Worked example with crystals of space group C2/m and their minimum direct gap, density and volume per atom

We calculated the minimum direct gap, density and volume per atom for 12 crystals of space group C2/m and collected the results in the table below. The method was r2SCAN+rVV10, and the program was VASP 6.6.1. The mean atomic mass in the table was not a result of the calculations. It followed directly from the chemical formula.

```
crystal      minimum direct gap (eV)  density (g/cm³)  mean atomic mass (u)  volume per atom (Å³)
LiCuO2                           1.0            4.659                    26                   9.1
NiPS3                            1.6            3.346                    37                  18.4
Pb2OF2                           3.1            7.991                    94                  19.5
MnPS3                            2.0            2.972                    36                  20.3
PdCl2                            1.2            4.303                    59                  22.8
ZrSnS4                           0.9            4.042                    56                  23.2
Zn3Bi2S2Cl8                      3.1            4.513                    64                  23.6
SnSeS                            1.4            5.135                    77                  24.8
Cd3Bi2S2Cl8                      3.1            4.711                    74                  25.9
Hg3Bi2S2Cl8                      3.4            5.713                    91                  26.5
InSe                             1.6            6.009                    97                  26.8
GeBiSbTe4                        0.6            6.804                   131                  31.9
```

The density was highest for Pb2OF2 at 7.991 g/cm³ and lowest for MnPS3 at 2.972 g/cm³. Next we compared the density with the mean atomic mass. Crystals with a higher density mostly had a higher mean atomic mass as well, though not in every case. The trend did not hold for every pair. LiCuO2 had the higher density (4.659 g/cm³ against 4.042 g/cm³), yet its mean atomic mass (26 u) was lower than that of ZrSnS4 (56 u). Density is the mean atomic mass divided by the volume per atom. For ZrSnS4, the volume per atom was 23.2 Å³, and for LiCuO2 it was 9.1 Å³. That was enough to make ZrSnS4 the less dense of the two, even though its atoms were heavier. The density alone did not fix the mean atomic mass. For example, LiCuO2 (4.659 g/cm³) and Cd3Bi2S2Cl8 (4.711 g/cm³) were very close in density, but their mean atomic mass values, 26 u and 74 u, were clearly apart.